# Films that contain gallium: ionisation energy and minimum direct gap

For 8 films that contain gallium, the table gives the ionisation energy and minimum direct gap as WC calculations in SIESTA yield them. We take the geometries from an earlier relaxation with PBE.

\begin{tabular}{lrrrr}
\hline
crystal & crystal structure & film & ionisation energy (eV) & minimum direct gap (eV) \\
\hline
Ga5Sb4As(100) & Imm2 & 4.3 Å & 4.9 & 1.4 \\
GaIn2As2N(100) & Imm2 & 7.8 Å & 4.9 & 0.8 \\
Ga2InAs3(11-20) & P3m1 & 4.2 Å & 5.2 & 1.8 \\
Al2Ga2AsP3(010) & Cm & 5.9 Å & 5.5 & 1.1 \\
AlGaInP3(010) & Cm & 4.0 Å & 5.6 & 2.1 \\
AlGa2P3(11-20) & P3m1 & 3.9 Å & 5.6 & 2.1 \\
Al2Ga3P5(11-20) & R3m & 3.9 Å & 5.6 & 2.2 \\
Ga3AlN4(010) & Cm & 6.4 Å & 5.9 & 2.0 \\
\hline
\end{tabular}

The table shows a tendency for the minimum direct gap to increase along with the ionisation energy. Ga3AlN4(010) and Al2Ga3P5(11-20) run against this trend: Ga3AlN4(010) has the higher ionisation energy (5.9 eV against 5.6 eV), yet its minimum direct gap is smaller, 2.0 eV against 2.2 eV. The 4 crystals that contain arsenic have a mean minimum direct gap of 1.3 eV, the others one of 2.1 eV.